We calculated the density and mean nearest-neighbour distance of 9 crystals of space group P3m1 with PBEsol, running the calculations in VASP. The table gathers the results. The mean atomic mass in the table is not a result of the calculations. It follows directly from the chemical formula.

```
crystal	density (g/cm³)	mean atomic mass (u)	mean nearest-neighbour distance (Å)
Zn3BeO4	5.26	34	1.8438
GaIn7N8	6.82	62	2.1141
Zn3CdSe2S2	4.98	66	2.3954
Y3Al2GaN6	4.62	40	2.0057
Zn3TeC	6.87	67	2.2623
GdLuO3	9.69	76	2.2374
Ga3SbAsP	5.11	73	2.4338
Mg4WSiO8	4.68	31	1.8531
CdCu3Se2S2	5.49	66	2.2916
```

As a rough rule, crystals with a higher mean atomic mass also tend to have a larger mean nearest-neighbour distance. GdLuO3 and Zn3CdSe2S2 run against this tendency. GdLuO3 has the higher mean atomic mass of the two (76 u and 66 u), while its mean nearest-neighbour distance is smaller (2.2374 Å and 2.3954 Å).